**Table: volume per atom and elastic constant C11 of crystals of space group Pm-3m**

The table lists volume per atom and elastic constant C11 for 16 crystals of space group Pm-3m. All values were calculated with PBEsol in VASP.

| crystal | volume per atom (Å³) | C11 (GPa) |
|---|---|---|
| Mg3BiH3 | 21.08 | 83 |
| Mg3SbH3 | 20.20 | 89 |
| Ag3IO | 18.76 | 91 |
| Mg4N | 16.85 | 101 |
| Mg3AsH3 | 16.80 | 109 |
| Mg3GaC | 16.73 | 138 |
| Ti3InN | 14.30 | 192 |
| Sc3AlO | 16.37 | 202 |
| Sc3InC | 18.30 | 231 |
| Ti3InC | 14.81 | 320 |
| Co4N | 9.88 | 461 |
| Sc3ZrN4 | 11.31 | 482 |
| Hf3NbC4 | 11.87 | 584 |
| Hf3MoC4 | 11.61 | 590 |
| Ti4CN3 | 9.44 | 642 |
| V4CN3 | 8.53 | 726 |

The highest elastic constant C11 in the table belongs to V4CN3. The lowest belongs to Mg3BiH3. Elastic constant C11 and volume per atom tend to move in opposite directions. Where the elastic constant C11 is higher, the volume per atom is usually smaller. The tendency does not hold for Sc3InC and Mg3GaC. The elastic constant C11 is 231 GPa for Sc3InC and 138 GPa for Mg3GaC. The volume per atom is 18.30 Å³ for Sc3InC and 16.73 Å³ for Mg3GaC, so larger for Sc3InC.